Computed outward shift of the neighbours and maximum shift of a host atom of caesium vacancies

For 6 caesium vacancies, the table gives the outward shift of the neighbours and maximum shift of a host atom that UPET 0.3.1 yields at the PET-OMat-S+D3(BJ) level.

\begin{tabular}{lrrrr}
\hline
crystal & crystal structure & defect & mean outward shift of neighbours (Å) & max. shift of a host atom (Å) \\
\hline
Cs2PdI6 & Fm-3m & Cs vacancy, cell of 35 atoms & -0.02 & 0.02 \\
Cs2InAgCl6 & Fm-3m & Cs vacancy, cell of 29 atoms & 0.05 & 0.09 \\
CsKMnH6 & F-43m & Cs vacancy, cell of 35 atoms & 0.08 & 0.09 \\
CsF & rock salt & Cs vacancy, cell of 31 atoms & 0.23 & 0.23 \\
CsGaS2 & C2/c & Cs vacancy, cell of 31 atoms & 0.02 & 0.30 \\
CsAlO2 & Fd-3m & Cs vacancy, cell of 31 atoms & -0.08 & 0.43 \\
\hline
\end{tabular}

The outward shift of the neighbours does not follow the maximum shift of a host atom in any clear way here. The Cs vacancy in CsF shows the largest outward shift of the neighbours in the table (0.23 Å), while the Cs vacancy in CsAlO2 shows the smallest (-0.08 Å).